The table below covers 11 crystals of space group I4/m and gives the maximum zone-centre phonon frequency without LO shift and volume per atom of each. PET-OMat-S calculations in UPET supply every value.

```
crystal	max. phonon at Γ, no LO shift (cm⁻¹)	volume per atom (Å³)
Hf5Se4	201.0	21.309
Sc5As4Se	238.8	20.654
CoNi4Si10	379.1	13.139
ThZn4C4	531.5	13.100
Zr5CN4	561.4	12.325
Sr2CoTeO6	675.9	12.998
Ba2VBiO6	707.6	15.232
Ca2VAsO6	711.9	11.196
Ca2VSbO6	721.0	12.214
Ca2VBiO6	733.5	13.447
Li4GaH4	1092.3	9.810
```

Hf5Se4 has the largest volume per atom in the table, at 21.309 Å³, and Li4GaH4 has the smallest, at 9.810 Å³. A higher maximum zone-centre phonon frequency without LO shift generally goes with a smaller volume per atom in this table. Ca2VBiO6 and Zr5CN4 run against this tendency: Ca2VBiO6 has the higher maximum zone-centre phonon frequency without LO shift (733.5 cm⁻¹ against 561.4 cm⁻¹), yet its volume per atom is larger (13.447 Å³ against 12.325 Å³).

These results describe crystals that may or may not be made in practice, and some of them exist only on paper.